**Point defects in crystals that contain tin: defect formation energy and outward shift of the neighbours**

I ran rev-vdW-DF2 calculations in VASP 6.6.1 for 7 point defects in crystals that contain tin, and the table gives the resulting defect formation energy and outward shift of the neighbours.

```
crystal       crystal structure                                      defect  defect formation energy (eV)  mean outward shift of neighbours (Å)
SnPbO2                     P4mm         Sn-on-Pb antisite, cell of 32 atoms                        -0.392                                -0.048
ZrHfSn2Se4S4               P3m1  Se vacancy (site 3 of 4), cell of 35 atoms                         1.060                                 0.015
PtSnSe4                   P-3m1                Pt vacancy, cell of 23 atoms                         3.078                                -0.151
NbW2SnS8                  P-6m2   S vacancy (site 1 of 4), cell of 35 atoms                         3.885                                 0.017
TaPtSnS6                   P3m1                Ta vacancy, cell of 35 atoms                         3.913                                -0.015
HfSnS4                     P3m1   S vacancy (site 3 of 4), cell of 23 atoms                         4.264                                 0.067
BaSnF4                   P4/nmm  F vacancy (next to 4 Ba), cell of 23 atoms                         5.909                                 0.082
```

The outward shift of the neighbours ranges from -0.151 Å for the Pt vacancy in PtSnSe4 to 0.082 Å for the F vacancy in BaSnF4. As a rule, though not without exceptions, a higher defect formation energy goes together with a larger outward shift of the neighbours in this table. One departure from the trend: the Pt vacancy in PtSnSe4 has a higher defect formation energy than the Sn-on-Pb antisite in SnPbO2 (3.078 eV versus -0.392 eV), while its outward shift of the neighbours is smaller (-0.151 Å versus -0.048 Å).